Here you find calculated elastic constant C33, elastic constant C13, refractive index and elastic constant C12 for 9 crystals that contain scandium. The method is PBEsol, and the program is VASP.

| crystal | structure | C33 (GPa) | C13 (GPa) | long-wavelength refractive index | C12 (GPa) |
|---|---|---|---|---|---|
| ScAl2N3 | I-4m2 | 244.3 | 149.21 | 2.359 | 57.41 |
| ScAlO3 | P6_3/mmc | 311.9 | 147.79 | 2.025 | 149.74 |
| ScZn2PN4 | I-4 | 271.0 | 145.66 | 2.482 | 137.88 |
| ScAlBi2O6 | P-6m2 | 227.5 | 129.67 | 2.383 | 135.41 |
| Sc3Ga2InN6 | P3m1 | 416.6 | 104.89 | 3.094 | 139.29 |
| LuY2ScO6 | P-6m2 | 219.9 | 99.36 | 2.057 | 140.75 |
| YScAl2N4 | R-3m | 465.0 | 96.76 | 2.884 | 133.45 |
| ScInO3 | P6_3/mmc | 252.2 | 93.94 | 2.163 | 171.84 |
| ScPO4 | I-4 | 74.8 | 52.80 | 1.514 | 38.04 |

Compare the refractive index and elastic constant C33 columns. Mostly, where the refractive index is higher, the elastic constant C33 is higher too. Compare ScAlBi2O6 (refractive index 2.383, elastic constant C33 227.5 GPa) with ScAlO3 (refractive index 2.025, elastic constant C33 311.9 GPa). ScAlBi2O6 has the higher refractive index, yet the lower elastic constant C33. The refractive index spans from 1.514 for ScPO4 to 3.094 for Sc3Ga2InN6.